Below are the elastic constant C33, elastic constant C11 and minimum optical phonon frequency of 10 crystals that contain phosphorus. The values come from PET-OMat-S calculations done in UPET, not from measurement.

```
crystal     structure  C33 (GPa)  C11 (GPa)  min. optical phonon at Γ (cm⁻¹)
GaB5P6           P31m        358     310.30                              150
GaB4PN4           R3m        696     419.85                              150
CaLiP           P-62m        115      88.63                              147
GaBP2            P3m1        298     183.44                              125
Hf2PN            R-3m        339     310.22                              110
NbCrW2P2         P4mm        361     362.04                              101
Al5BiP4           I-4        111     118.36                               96
NaGe2BiP4         I-4         33      99.44                               75
GaIn5As3P3       P3m1        113      94.13                               31
K4PbP2           R-3m         29      25.84                             -115
```

In most cases, the crystal with the higher elastic constant C33 also has the higher elastic constant C11. Compare CaLiP and Al5BiP4: CaLiP has a higher elastic constant C33, 115 GPa against 111 GPa, and still its elastic constant C11 of 88.63 GPa is lower than the 118.36 GPa of Al5BiP4.

Splitting the table helps here: 3 crystals contain boron, with a mean elastic constant C33 of 451 GPa, while the other crystals average 157 GPa. The elastic constant C33 ranges from 29 GPa for K4PbP2 to 696 GPa for GaB4PN4. Newcomers sometimes read a negative entry in the phonon frequency table as an error. It is not. A negative value stands for an imaginary frequency, and that tells us the structure is not stable as given. Whether all of these crystals can be made is not something these calculations answer. Some of them exist only on paper.